The table lists the band gap and layer spacing of 11 sheets that contain sulfur, calculated with LDA in GPAW.

| crystal | form | band gap (eV) | layer spacing (Å) |
|---|---|---|---|
| WTeS | parallel, S over W | 0.251 | 6.41 |
| WSeS | turned 180°, S over W | 1.035 | 6.23 |
| Ga2SeS | turned 180°, S over Ga | 1.690 | 7.77 |
| SnS2 | parallel, S over a deeper S | 1.411 | 5.68 |
| WS2 | parallel, S over W | 1.351 | 6.05 |
| Nb2CS2 | 2 layers | 0.000 | 8.42 |
| NbS2 | parallel, S over Nb | 0.000 | 5.87 |
| TaTeS | 3 layers | 0.000 | 6.39 |
| HfSeS | parallel, Se over Hf | 0.356 | 6.03 |
| TaS2 | parallel, S over Ta | 0.000 | 5.92 |
| VS2 | 4 layers | 0.000 | 5.54 |

With layer spacing values of 6.05 Å and 6.03 Å, WS2 and HfSeS are nearly alike in this respect, yet their band gap is 1.351 eV and 0.356 eV, respectively. Between the layer spacing and the band gap there is no clear relation in this data. Mean band gap: 1.027 eV for the 3 crystals that contain selenium, 0.377 eV for the rest.